**Computed values of maximum zone-centre phonon frequency without LO shift and formation energy for crystals that contain oxygen**

Listed below are the calculated maximum zone-centre phonon frequency without LO shift and formation energy of 9 crystals that contain oxygen. All values come from MACE-MPA-0+D3(BJ) calculations carried out in MACE.

| crystal | structure | max. phonon at Γ, no LO shift (cm⁻¹) | formation energy (eV/atom) |
|---|---|---|---|
| BaHf2SnO6 | Amm2 | 724.39 | −3.180 |
| PbTiO3 | cubic perovskite | 476.34 | −2.497 |
| TaPb2BiO6 | C2/m | 715.02 | −1.951 |
| BaCaTi2O6 | Pmm2 | 790.33 | −3.324 |
| ZnSnO2 | P4mm | 532.10 | −1.260 |
| GaInO3 | Cm | 714.06 | −1.856 |
| BaSrNb4O12 | P2/m | 735.34 | −2.931 |
| TiSiO4 | Cmmm | 853.01 | −3.026 |
| Al2TeO6 | Cmmm | 787.63 | −2.331 |

The formation energy ranges from −3.324 eV/atom for BaCaTi2O6 to −1.260 eV/atom for ZnSnO2. On the whole, a higher maximum zone-centre phonon frequency without LO shift goes together with a lower formation energy in this table. The tendency does not hold for every pair. For TaPb2BiO6, the maximum zone-centre phonon frequency without LO shift is higher than for PbTiO3 (715.02 cm⁻¹ and 476.34 cm⁻¹), but the formation energy is higher (−1.951 eV/atom and −2.497 eV/atom). A further exception is Al2TeO6. Its maximum zone-centre phonon frequency without LO shift of 787.63 cm⁻¹ is higher than the 724.39 cm⁻¹ of BaHf2SnO6, yet its formation energy, −2.331 eV/atom, is higher than that of BaHf2SnO6 (−3.180 eV/atom). For the 3 crystals that contain barium, the formation energy averages −3.145 eV/atom. The other crystals average −2.154 eV/atom.